Films that contain cobalt: density of states near the Fermi level and work function

Listed below are density of states near the Fermi level and work function of 11 films that contain cobalt. Every value was calculated with r2SCAN using VASP 6.6.1. All structures come from an earlier relaxation with PBEsol, a different method.

| crystal | crystal structure | film | DOS within 0.2 eV of the Fermi level (states/eV per atom) | work function (eV) |
|---|---|---|---|---|
| CoNi2Si6(10-10) | P-3m1 | 6.6 Å | 0.494 | 4.904 |
| TiCoSi(100) | Pnma | 12.1 Å | 0.827 | 4.897 |
| CoTe2(010) | – | 9 Å, Te at the surface | 0.557 | 4.891 |
| Al4CoRh2Ru(110) | P4mm | 8.3 Å | 0.523 | 4.791 |
| CoPdSi2(100) | P2_1 | 4.6 Å | 0.490 | 4.729 |
| CdCoIrSi(110) | P4mm | 4.0 Å | 0.530 | 4.633 |
| AlCo(001) | P2_13 | 11.4 Å | 0.937 | 4.550 |
| CoCu2(001) | I4/mmm | 16.5 Å | 0.610 | 4.547 |
| ZrCo2Si2(100) | I4/mmm | 9.3 Å | 0.836 | 4.537 |
| MnCo(110) | CsCl type | 9.9 Å | 0.874 | 4.511 |
| CaCo2P2(100) | I4/mmm | 5.7 Å | 0.462 | 4.051 |

Here, knowing the work function of a crystal says little about its density of states near the Fermi level. A clear contrast appears between CoNi2Si6(10-10) and TiCoSi(100): nearly equal in work function (4.904 eV, 4.897 eV), they differ in density of states near the Fermi level (0.494 states/eV per atom, 0.827 states/eV per atom).